# Table of Debye temperature and maximum zone-centre phonon frequency without LO shift for crystals of space group Imm2

Calculations with PET-OMat-S in UPET gave the Debye temperature and maximum zone-centre phonon frequency without LO shift shown below for 13 crystals of space group Imm2.

| crystal | elastic Debye temperature (K) | max. phonon at Γ, no LO shift (cm⁻¹) |
|---|---|---|
| ZnCd2Hg2Se5 | 176.99 | 193.05 |
| TaVN2 | 698.75 | 646.10 |
| Al2In3Sb3As2 | 234.57 | 316.17 |
| Ta2GeTe | 289.93 | 242.48 |
| AlCuPt | 307.37 | 273.25 |
| ZrVN2 | 720.51 | 620.79 |
| TaNbAsP | 424.23 | 366.53 |
| AlNiCu | 369.36 | 302.40 |
| GaIn4Bi2P3 | 191.76 | 286.63 |
| TiTa3NbC5 | 588.42 | 633.67 |
| Zn2HgTe3 | 181.61 | 169.26 |
| AlGaInP3 | 386.74 | 418.75 |
| In2Se2S | 172.63 | 326.36 |

As a rule, the Debye temperature is higher for the crystals whose maximum zone-centre phonon frequency without LO shift is higher. One exception is In2Se2S against Ta2GeTe: In2Se2S has the higher maximum zone-centre phonon frequency without LO shift (326.36 cm⁻¹ against 242.48 cm⁻¹), yet its Debye temperature is lower (172.63 K against 289.93 K). Mean Debye temperature: 500.33 K for the 4 crystals that contain tantalum, 304.62 K for the rest.